**Computed values: density of states near the Fermi level and maximum atomic spin moment of crystals that contain manganese**

The table covers 11 crystals that contain manganese. Its columns give the density of states near the Fermi level and maximum atomic spin moment, computed with PBE in the unnamed plane-wave code. Mean atomic mass comes from the chemical formula alone. No calculation was needed for it.

| crystal | structure | DOS within 0.2 eV of the Fermi level (states/eV per atom) | mean atomic mass (u) | max. spin moment of an atom (μB) |
|---|---|---|---|---|
| Mn2Co4HgGe | R-3m | 0.8 | 77 | 2.85 |
| MnGaCo2 | Heusler | 0.6 | 61 | 2.66 |
| MnFeGe4 | I422 | 0.6 | 67 | 1.53 |
| MnCo3 | Cmmm | 1.6 | 58 | 2.23 |
| Mn3Ni3GeP2 | P-6 | 0.6 | 53 | 2.56 |
| MnAu2 | I4/mmm | 0.3 | 150 | 3.92 |
| MnAl2B6 | R-3m | 0.3 | 19 | 0.91 |
| MnSi | P2_13 | 0.6 | 42 | 0.99 |
| Mn2Au | I4/mmm | 0.7 | 102 | 3.35 |
| MnFePt6 | Fm-3m | 0.9 | 160 | 3.79 |
| Mn2AlBi | Pmn2_1 | 1.0 | 86 | 3.04 |

On the whole, a crystal with a larger maximum atomic spin moment also has a higher mean atomic mass. This is a tendency, not a law. Compare Mn3Ni3GeP2 and MnFeGe4. Mn3Ni3GeP2 has the larger maximum atomic spin moment, 2.56 μB against 1.53 μB. But its mean atomic mass, 53 u, is lower than the 67 u of MnFeGe4. The maximum atomic spin moment ranges from 0.91 μB for MnAl2B6 to 3.92 μB for MnAu2.